For 6 crystals that contain nitrogen, we report the density of states near the Fermi level and Fermi velocity as obtained from calculations with LDA, run in Quantum ESPRESSO. The geometries come from an earlier relaxation with r2SCAN+D3(BJ) and were kept as they were for the present calculations. The mean atomic mass in the table is not a result of the calculations but follows directly from the chemical formula.

| crystal | structure | DOS within 0.2 eV of the Fermi level (states/eV per atom) | mean atomic mass (u) | mean Fermi velocity (×10⁵ m/s) |
|---|---|---|---|---|
| GaAuIN | R3m | 0.322 | 101.9 | 6.4 |
| B2SbN | Cmm2 | 0.243 | 39.3 | 5.9 |
| Sr2N | R-3m | 0.327 | 63.1 | 4.6 |
| Ca2N | R-3m | 0.305 | 31.4 | 4.5 |
| Mo2N | R-3m | 0.572 | 68.6 | 4.1 |
| Ba2N | R-3m | 0.667 | 96.2 | 2.8 |

Among the crystals listed, the highest Fermi velocity belongs to GaAuIN (6.4 ×10⁵ m/s) and the lowest Fermi velocity to Ba2N (2.8 ×10⁵ m/s). As a rule, though not without exceptions, the crystals whose density of states near the Fermi level is higher are those whose Fermi velocity is lower.

An example that runs the other way is GaAuIN, whose density of states near the Fermi level of 0.322 states/eV per atom is higher than the 0.243 states/eV per atom of B2SbN, while its Fermi velocity, 6.4 ×10⁵ m/s, is higher than the 5.9 ×10⁵ m/s found for B2SbN. In the series Ca2N 4.5 ×10⁵ m/s, Sr2N 4.6 ×10⁵ m/s, Ba2N 2.8 ×10⁵ m/s, where only one element changes as it moves down its group, the Fermi velocity does not change in one direction throughout. The density of states near the Fermi level hardly separates GaAuIN (0.322 states/eV per atom) from Sr2N (0.327 states/eV per atom), while the Fermi velocity does: 6.4 ×10⁵ m/s against 4.6 ×10⁵ m/s.